This table gathers calculated extinction coefficient at 589 nm and density for 7 crystals that contain phosphorus. The calculations were done in VASP with r2SCAN.

```
crystal     structure  extinction coefficient at 589 nm  density (g/cm³)
Ba3P2S8         P-3m1                              0.00             3.61
BeGeP2          I-42d                              0.01             3.41
B2AsP           P-4m2                              0.02             4.19
Mg3BeGe4P8         C2                              0.17             3.08
MgAs2P2        P2_1/c                              0.46             3.63
Ba2Cu2AsP       P-6m2                              1.72             5.80
Mo3P2          P4/mbm                              4.36             8.26
```

The extinction coefficient at 589 nm spans from 0.00 for Ba3P2S8 to 4.36 for Mo3P2. Crystals with a higher extinction coefficient at 589 nm mostly have a higher density as well. The tendency does not hold everywhere. Compare Mg3BeGe4P8 and Ba3P2S8: the extinction coefficient at 589 nm is 0.17 for Mg3BeGe4P8 and 0.00 for Ba3P2S8, while the density is 3.08 g/cm³ for Mg3BeGe4P8 and 3.61 g/cm³ for Ba3P2S8, so the density of Mg3BeGe4P8 is lower.